## Table of volume per atom and shear modulus for crystals that contain aluminium

Below, the volume per atom and shear modulus are listed for 9 crystals that contain aluminium. These values were obtained from calculations with PET-MAD-S 1.6+D3(BJ) in UPET.

| crystal | structure | volume per atom (Å³) | shear modulus (GPa) |
|---|---|---|---|
| Al2Ag2TeSe3 | C2 | 25.57 | 16 |
| Li2Al2TeSe3 | C2 | 24.24 | 19 |
| Al6Sb3AsP2 | Cm | 24.86 | 33 |
| Al7Sb4P3 | R3m | 25.06 | 33 |
| Al2Ga2SbAs3 | Amm2 | 24.03 | 37 |
| Al6SbAs4P | C222 | 23.16 | 39 |
| Al7InAs2P6 | C2 | 21.38 | 43 |
| YAlGaN3 | Cc | 12.69 | 75 |
| Al2Ga3InN6 | P1 | 11.56 | 106 |

A tendency can be seen for the volume per atom to be smaller where the shear modulus is higher. Against this tendency, Al7Sb4P3 has a higher shear modulus than Li2Al2TeSe3 (33 GPa against 19 GPa) and still a larger volume per atom (25.06 Å³ against 24.24 Å³).